Below you will find 11 films with (100) faces. Their electron affinity, ionisation energy and band gap were calculated with r2SCAN+SOC, and the unnamed code was the program used. One detail to keep in mind is that the crystal structures were relaxed with r2SCAN before these calculations were made.

\begin{tabular}{lrrrrr}
\hline
crystal & crystal structure & film & electron affinity (eV) & ionisation energy (eV) & band gap (eV) \\
\hline
LaBC(100) & I4mm & 9.9 Å & 1.708 & 2.4 & 0.689 \\
YAl2N3(100) & P2\_1/m & 11.1 Å & 2.558 & 2.8 & 0.247 \\
LaHS(100) & P4/nmm & 8.1 Å & 2.681 & 4.3 & 1.660 \\
BaZn2P2(100) & I4/mmm & 5.9 Å & 3.537 & 3.8 & 0.310 \\
Cu2SiTe3(100) & Imm2 & 4.2 Å & 3.863 & 4.7 & 0.876 \\
ThSbTe(100) & P4/nmm & 8.8 Å & 3.872 & 4.4 & 0.521 \\
Y4ScAs5(100) & I4/m & 9.0 Å & 3.931 & 4.1 & 0.199 \\
Cu2GeS3(100) & Imm2 & 3.7 Å & 3.986 & 5.0 & 1.053 \\
CuAsS(100) & Pnma & 5.6 Å & 4.131 & 4.6 & 0.492 \\
Cu2SnTe3(100) & Imm2 & 4.3 Å & 4.186 & 4.7 & 0.472 \\
Ag2S(100) & P4\_32\_12 & 4.5 Å & 4.300 & 5.1 & 0.787 \\
\hline
\end{tabular}

Next, compare electron affinity and ionisation energy. In this table, a larger electron affinity usually goes along with a higher ionisation energy. Not every pair follows it. Compare Y4ScAs5(100) and Cu2SiTe3(100): the electron affinity of Y4ScAs5(100) is 3.931 eV, that of Cu2SiTe3(100) is 3.863 eV, but for the ionisation energy we find 4.1 eV for Y4ScAs5(100) and 4.7 eV for Cu2SiTe3(100), so the ionisation energy of Y4ScAs5(100) is lower.